For 15 crystals of space group P3m1, the elastic constant C12, elastic constant C33 and minimum optical phonon frequency given here were obtained from calculations with PET-MAD-S 1.6, performed in UPET.

\begin{tabular}{lrrr}
\hline
crystal & C12 (GPa) & C33 (GPa) & min. optical phonon at Γ (cm⁻¹) \\
\hline
HgPbSeS & 31.6 & 46.3 & 14.8 \\
Mg2Hg4Se3S3 & 43.4 & 84.3 & 18.3 \\
GeSn2Pb & 29.8 & 80.2 & 22.0 \\
Si2Sn3Pb3 & 30.2 & 82.4 & 23.2 \\
Al2Ga5Ge & 44.3 & 85.2 & 29.5 \\
InB2P3 & 64.7 & 51.6 & 32.9 \\
GaIn2Sb2N & 41.4 & 112.0 & 36.5 \\
Na3Li3As2 & 35.2 & 71.7 & 52.4 \\
TaNbN & 149.0 & 380.1 & 53.9 \\
AuPdSnSb & 65.7 & 142.7 & 55.1 \\
Si5Ge & 50.2 & 172.6 & 58.1 \\
AlCuAg & 80.7 & 198.7 & 78.7 \\
TaNbC & 137.2 & 416.3 & 127.3 \\
TaV2CN2 & 125.6 & 759.8 & 157.8 \\
CaAlAs & 33.2 & 59.6 & 163.1 \\
\hline
\end{tabular}

The elastic constant C33 and the elastic constant C12 vary largely in the same direction: a higher elastic constant C33 usually coincides with a higher elastic constant C12. Si2Sn3Pb3 and InB2P3 do not follow the tendency. The elastic constant C33 is 82.4 GPa for Si2Sn3Pb3 and 51.6 GPa for InB2P3, so higher for Si2Sn3Pb3, while the elastic constant C12 of Si2Sn3Pb3 (30.2 GPa) is lower than that of InB2P3 (64.7 GPa). Another exception concerns GeSn2Pb, whose elastic constant C33 of 80.2 GPa is higher than the 46.3 GPa of HgPbSeS, while its elastic constant C12 of 29.8 GPa is nonetheless lower than the 31.6 GPa of HgPbSeS. Taken as a group, the 3 crystals that contain tantalum reach a mean elastic constant C33 of 518.7 GPa. The mean for the rest of the table is 98.9 GPa.